This table lists the maximum gap near the Fermi level, maximum shift of a host atom and defect formation energy of 7 oxygen interstitials in crystals that contain oxygen, calculated with PBEsol in VASP.

| crystal | crystal structure | defect | max. gap near the Fermi level (eV) | max. shift of a host atom (Å) | defect formation energy (eV) |
|---|---|---|---|---|---|
| LuPO4 | I4_1/amd | O interstitial, cell of 37 atoms | 4.26 | 0.78 | 2.33 |
| Al2GaInO6 | Cm | O interstitial, cell of 31 atoms | 2.63 | 0.80 | 1.86 |
| Cd2SnO4 | Pbam | O interstitial, cell of 29 atoms | 0.22 | 0.71 | 1.63 |
| SiO2 | C2 | O interstitial, cell of 25 atoms | 4.59 | 1.08 | 1.48 |
| Mg2Ga3InO8 | R-3m | O interstitial, cell of 29 atoms | 2.24 | 0.83 | 1.78 |
| SnO2 | I4_1/amd | O interstitial, cell of 31 atoms | 0.99 | 0.59 | 4.51 |
| GeSn3O8 | Immm | O interstitial, cell of 25 atoms | 1.05 | 0.71 | 2.20 |

Crystals with a larger maximum gap near the Fermi level tend to have a larger maximum shift of a host atom as well. The O interstitial in LuPO4 doesn't follow this tendency: its maximum gap near the Fermi level is larger than that of the O interstitial in Mg2Ga3InO8 (4.26 eV against 2.24 eV), yet its maximum shift of a host atom is smaller (0.78 Å against 0.83 Å). The O interstitial in SiO2 comes out on top for maximum gap near the Fermi level with 4.59 eV, while the O interstitial in Cd2SnO4 sits at the bottom with 0.22 eV. These are neutral defects, with energies given for exchange of atoms with the pure elements.